Each of the 6 crystals that contain magnesium below is given with its formation energy and net spin moment per atom. These were calculated with PBEsol in the unnamed plane-wave code.

| crystal | formation energy (eV/atom) | net moment per atom (μB) |
|---|---|---|
| Mg3Fe3As4 (P-43m) | -0.105 | 0.4 |
| MgCd3Cu2O6 (P31m) | -0.994 | 0.2 |
| MgCd3Co2O6 (P31m) | -1.074 | 0.5 |
| MgCo3O4 (P2/m) | -1.167 | 0.0 |
| MgCd2CoO4 (Cm) | -1.268 | 0.0 |
| MgFeF4 (Cmmm) | -2.665 | 0.7 |

In this table, the formation energy does not clearly track the net spin moment per atom.